Below you find the lattice parameter a, effective electron mass and band gap for 8 crystals of space group Fmm2 that contain sulfur. The numbers are calculated values. We used r2SCAN in VASP.

| crystal | a (Å) | electron mass (mₑ) | band gap (eV) |
|---|---|---|---|
| Rb2Pt3Se2S2 | 6.50 | 0.776 | 1.4 |
| Mg2Ge2SeC2S | 6.74 | 0.362 | 0.8 |
| Tl4SeS3 | 6.95 | 0.290 | 0.7 |
| Tl4Se3S | 7.04 | 0.244 | 0.5 |
| ZnAg2GeSe2S2 | 7.63 | 0.108 | 0.4 |
| GaAgHg2Se2S2 | 8.41 | 0.047 | 0.3 |
| Pb4TeSeS2 | 8.73 | 0.167 | 0.8 |
| BaAg2GeSe2S2 | 9.78 | 0.194 | 0.7 |

Crystals with a larger lattice parameter a tend to have a smaller effective electron mass. Compare BaAg2GeSe2S2 with ZnAg2GeSe2S2. The lattice parameter a is 9.78 Å for BaAg2GeSe2S2 and 7.63 Å for ZnAg2GeSe2S2. By the tendency, you would expect the opposite of what we find: the effective electron mass of BaAg2GeSe2S2 is larger, 0.194 mₑ against 0.108 mₑ. The 3 crystals that contain silver have a mean effective electron mass of 0.116 mₑ. For the others the mean is 0.368 mₑ. Of all crystals here, Rb2Pt3Se2S2 has the largest effective electron mass: 0.776 mₑ. GaAgHg2Se2S2 has the smallest effective electron mass: 0.047 mₑ.